We used GPAW 26.7.0 with PBE to calculate the mean nearest-neighbour distance, net spin moment per atom and density of 8 crystals of four elements, and the table summarizes what came out.

| crystal | structure | mean nearest-neighbour distance (Å) | net moment per atom (μB) | density (g/cm³) |
|---|---|---|---|---|
| LiCrAsI | P3m1 | 2.677 | 0.750 | 5.0 |
| MnCo2RuPb2 | P-3m1 | 2.670 | 0.933 | 12.0 |
| MnCo2RuSn2 | P-3m1 | 2.618 | 0.877 | 9.6 |
| Ti2TaCrC4 | Cmmm | 2.142 | 0.000 | 7.8 |
| LaYCr2O6 | R3 | 2.049 | 0.000 | 6.1 |
| MnFe2Ni8Pd | P4mm | 2.514 | 1.200 | 8.8 |
| TaMnMoP3 | R3 | 2.419 | 0.128 | 8.2 |
| TiCo6SiGe5 | P-6m2 | 2.418 | 0.018 | 7.9 |

For the 4 crystals that contain manganese, the mean net spin moment per atom comes to 0.784 μB, and for the rest it comes to 0.192 μB. There is a general tendency for the mean nearest-neighbour distance to be larger where the net spin moment per atom is larger. A counterexample is MnFe2Ni8Pd, whose net spin moment per atom (1.200 μB) is larger than that of LiCrAsI (0.750 μB) but whose mean nearest-neighbour distance (2.514 Å) is smaller than the value for LiCrAsI (2.677 Å).